# Longitudinal speed of sound, Debye temperature, elastic constant C13 and lattice parameter c across crystals of space group P4/mmm that contain sulfur

Here are 8 crystals of space group P4/mmm that contain sulfur. Their longitudinal speed of sound, Debye temperature, elastic constant C13 and lattice parameter c were calculated with r2SCAN in VASP.

```
crystal  longitudinal speed of sound (km/s)  elastic Debye temperature (K)  C13 (GPa)  c (Å)
TiSF2                                   8.0                          569.7      24.73   4.62
SnSF2                                   5.6                          381.4       3.88   4.74
HfSF2                                   5.9                          383.2      15.45   4.82
ZrSF2                                   7.0                          447.6      14.01   4.88
Ge2TeS                                  4.7                          329.7       3.25   5.72
Cd2TeS                                  4.0                          247.3      40.93   5.79
Sn2TeS                                  3.9                          242.9       8.21   6.13
Pb2TeS                                  3.4                          203.3      10.51   6.29
```

At 8.0 km/s, the longitudinal speed of sound of TiSF2 is the highest here. The longitudinal speed of sound of Pb2TeS, 3.4 km/s, is the lowest. Sorted by the longitudinal speed of sound, the crystals come out in exactly the same order as sorted by the Debye temperature, with no exceptions. Split the table: the 4 crystals that contain tellurium average 4.0 km/s in longitudinal speed of sound, the others 6.6 km/s. Ge2TeS 4.7 km/s, Sn2TeS 3.9 km/s, Pb2TeS 3.4 km/s: the longitudinal speed of sound decreases at each step down the group.